# Results for crystals of space group Fm-3m: transverse speed of sound, volume per atom and longitudinal speed of sound

The table lists the transverse speed of sound, volume per atom and longitudinal speed of sound of 7 crystals of space group Fm-3m, calculated with PET-OMat-S in UPET.

| crystal | transverse speed of sound (km/s) | volume per atom (Å³) | longitudinal speed of sound (km/s) |
|---|---|---|---|
| Nd2AlFeO6 | 4.023 | 10.92 | 7.07 |
| Ba2MgTeO6 | 3.313 | 13.99 | 5.69 |
| Ba2LaFeO6 | 2.908 | 15.34 | 5.26 |
| Fe8CN | 2.455 | 10.64 | 5.46 |
| Pd7W | 2.421 | 15.21 | 4.83 |
| Cs2NaYF6 | 1.982 | 19.41 | 3.55 |
| Au7Pd | 0.908 | 17.57 | 3.01 |

A higher longitudinal speed of sound generally goes with a smaller volume per atom. The trend does not hold for Nd2AlFeO6 against Fe8CN. Although Nd2AlFeO6 has a higher longitudinal speed of sound, 7.07 km/s compared with 5.46 km/s, its volume per atom of 10.92 Å³ is larger than the 10.64 Å³ of Fe8CN.

Crystals that contain iron, 3 in number, show a mean volume per atom of 12.30 Å³, while the others show 16.55 Å³. The volume per atom ranges from 10.64 Å³ for Fe8CN to 19.41 Å³ for Cs2NaYF6.